The table below lists the change in volume per atom and density of states near the Fermi level of 10 point defects in crystals that contain tellurium, all calculated with r2SCAN+D3(BJ) in VASP.

```
crystal     crystal structure                      defect  change in volume (%)  DOS within 0.4 eV of the Fermi level (states/eV per atom)
HfPtTeSe3                  Pm                     8.33% I                 2.176                                                       0.30
MoTeSe                     Pm  Br-doped, cell of 24 atoms                 1.250                                                       0.29
TiPtTe2Se2              P-3m1  Al-doped, cell of 24 atoms                 1.105                                                       0.49
W3MoTe8                    Pm                    6.25% Br                −0.062                                                       0.25
TiSnTe2S2                P3m1   P-doped, cell of 24 atoms                −0.315                                                       0.33
NbWTe2Se2               P-6m2                    12.5% Sb                −1.069                                                       0.38
TaWTe2Se2                P3m1  As-doped, cell of 24 atoms                −1.229                                                       0.39
MoTe2                  P2_1/m                    12.5% Bi                −1.386                                                       0.38
HfTaTe4                 P-3m1  Ti-doped, cell of 24 atoms                −1.415                                                       0.44
Hf3Te2                 I4/mmm                    16.7% Ti                −1.980                                                       0.57
```

On the whole, the change in volume per atom goes down as the density of states near the Fermi level goes up: where the density of states near the Fermi level is higher, the change in volume per atom tends to be smaller. Al-doped TiPtTe2Se2 and MoTe2 with 12.5% Bi go against this. Although Al-doped TiPtTe2Se2 has the higher density of states near the Fermi level of the two, 0.49 states/eV per atom against 0.38 states/eV per atom, its change in volume per atom is larger, 1.105 % against −1.386 %. If we split the table, the 5 crystals that contain selenium come to a mean change in volume per atom of 0.447 %, compared with −1.032 % for the others. The change in volume per atom spans from −1.980 % for Hf3Te2 with 16.7% Ti to 2.176 % for HfPtTeSe3 with 8.33% I.